This table gives degree of spin polarisation near the Fermi level, net spin moment per atom and density of states near the Fermi level for 7 crystals of two elements. They were computed in VASP 6.6.1 at the vdW-DF-cx level. All calculations use crystal structures relaxed previously with PBE. Mean atomic masses come from the formulas, not from the calculations.

```
crystal,structure,degree of spin polarisation (%),net moment per atom (μB),DOS within 0.2 eV of the Fermi level (states/eV per atom),mean atomic mass (u)
CrS2,I-42d,95.3,0.7,0.443,39
MnSi,P2_13,45.4,0.5,0.675,42
MnB,Pnma,28.3,0.9,0.541,33
FeRu,CsCl type,16.6,1.5,1.427,78
FePb,P2_13,58.0,1.2,1.168,132
FeB,Pnma,75.6,0.6,0.811,33
FeGe,P2_13,71.1,0.5,0.893,64
```

Of all entries, FeRu has the highest density of states near the Fermi level (1.427 states/eV per atom) and CrS2 the lowest (0.443 states/eV per atom). The density of states near the Fermi level and the mean atomic mass tend to rise together: a higher density of states near the Fermi level usually goes with a higher mean atomic mass. FeB and CrS2 go against this tendency. The density of states near the Fermi level of FeB is higher (0.811 states/eV per atom against 0.443 states/eV per atom), yet its mean atomic mass is lower: 33 u against 39 u. The mean density of states near the Fermi level is 1.075 states/eV per atom for the 4 crystals that contain iron and 0.553 states/eV per atom for the others.